For 6 crystals that contain tungsten the table gives volume per atom and maximum atomic spin moment, each value calculated at the LDA level with GPAW 26.7.0.

```
crystal               volume per atom (Å³)  max. spin moment of an atom (μB)
CoW3 (Fm-3m)                         14.14                              0.90
MnW3 (R-3m)                          14.28                              1.19
NiWO4 (P2/c)                          9.97                              1.48
Ga4Fe2WMoGe4 (I-42m)                 15.22                              1.51
Ga2FeWGe2 (P-4m2)                    15.28                              1.53
FeW3 (R-3m)                          14.29                              1.88
```

Looking across the table, a larger volume per atom tends to come with a larger maximum atomic spin moment. Compare CoW3 with NiWO4. The volume per atom is larger for CoW3 (14.14 Å³ against 9.97 Å³), but the maximum atomic spin moment of CoW3 is smaller (0.90 μB against 1.48 μB). The volume per atom of MnW3 is 14.28 Å³ and that of FeW3 is 14.29 Å³, about the same. Their maximum atomic spin moments, though, come out quite different: 1.19 μB and 1.88 μB.